MACE was used to calculate the Young's modulus, mean nearest-neighbour distance and density of 19 crystals of space group Pm with MACE-MPA-0+D3(BJ), and the results were entered in the table.

| crystal | Young's modulus (GPa) | mean nearest-neighbour distance (Å) | density (g/cm³) |
|---|---|---|---|
| BiSbTe2Se | 43 | 2.9711 | 7.09 |
| MgZn2CdTe4 | 41 | 2.6929 | 5.15 |
| In4TeSe2S | 33 | 2.6400 | 5.27 |
| GeSn3Se3S5 | 52 | 2.5552 | 5.03 |
| Zn4Te3Se | 54 | 2.5535 | 5.55 |
| PtSn3Se3S5 | 59 | 2.5399 | 5.84 |
| GaIn5As2P4 | 71 | 2.5147 | 4.92 |
| ZrTiP2Cl2 | 32 | 2.5004 | 3.26 |
| AlGaIn2Se2S2 | 47 | 2.4759 | 4.42 |
| Zn2CdHgSe3S | 46 | 2.4710 | 5.94 |
| Ga4Te2SeS | 51 | 2.4632 | 5.12 |
| Ga4Sb2AsP | 87 | 2.4611 | 5.23 |
| Zn3BeCd4Se8 | 50 | 2.4501 | 5.38 |
| Ga2In2As3N | 69 | 2.2899 | 5.75 |
| Al5Ga3In2N10 | 339 | 2.0838 | 6.24 |
| Ta3SbO10 | 207 | 1.9433 | 6.95 |
| TiSi8SnC10 | 306 | 1.9001 | 3.84 |
| LiScNbAlO6 | 127 | 1.8942 | 3.60 |
| Si3Ge2SnN8 | 196 | 1.7755 | 4.58 |

The highest Young's modulus was calculated for Al5Ga3In2N10, at 339 GPa, and the lowest Young's modulus for ZrTiP2Cl2, at 32 GPa. The crystals with the larger mean nearest-neighbour distance generally had the lower Young's modulus. Not every crystal followed this tendency. GaIn5As2P4, with a mean nearest-neighbour distance of 2.5147 Å, had a larger mean nearest-neighbour distance than Zn3BeCd4Se8 (2.4501 Å), yet its Young's modulus of 71 GPa was higher than the 50 GPa of Zn3BeCd4Se8.